We start from a table of 16 films with (0001) faces. For each one it gives the ionisation energy and band gap, as calculated with LDA in GPAW 26.7.0.

| crystal | crystal structure | film | ionisation energy (eV) | band gap (eV) |
|---|---|---|---|---|
| In2O3(0001) | R-3c | 9.6 Å | 6.7 | 1.50 |
| LuOF(0001) | R-3m | 18.6 Å | 6.9 | 4.62 |
| Sn(0001) | P6_3/mmc | 7.6 Å, H-capped | 4.7 | 0.17 |
| Si3N4(0001) | P6_3/m | 7.2 Å | 6.0 | 1.85 |
| Si15As2N18(0001) | – | 7 Å, As at the surface | 5.5 | 1.18 |
| Ag3AuS2(0001) | R32 | 5.5 Å | 5.5 | 0.33 |
| SrCd2Sn3O9(0001) | – | 15 Å, Sr at the surface | 3.5 | 1.69 |
| GeO2(0001) | P3_221 | 9.4 Å | 8.4 | 2.98 |
| MgSnO3(0001) | R-3 | 4.6 Å | 5.9 | 3.24 |
| SiSn(0001) | R-3m | 20.6 Å, H-capped | 4.6 | 0.49 |
| Na3Bi(0001) | P6_3/mmc | 9.6 Å | 3.0 | 0.18 |
| Si15Sb2N18(0001) | – | 7 Å, Sb at the surface | 5.4 | 1.51 |
| MgCd2Sn3O9(0001) | – | 15 Å, Mg at the surface | 6.4 | 1.68 |
| Si15P2N18(0001) | – | 7 Å, P at the surface | 6.0 | 1.43 |
| K3P(0001) | P6_3/mmc | 19.4 Å | 2.3 | 0.28 |
| Al2O3(0001) | R-3c | 8.6 Å | 6.7 | 4.77 |

- The highest ionisation energy in the table is that of GeO2(0001), at 8.4 eV. At the other end stands K3P(0001), with 2.3 eV.
- As a rule, the band gap and the ionisation energy rise together here, although the rule need not hold for every pair.
- Check SrCd2Sn3O9(0001) and Si15As2N18(0001) for yourself. SrCd2Sn3O9(0001) has the larger band gap (1.69 eV, against 1.18 eV for Si15As2N18(0001)), yet its ionisation energy (3.5 eV) is lower than that of Si15As2N18(0001) (5.5 eV).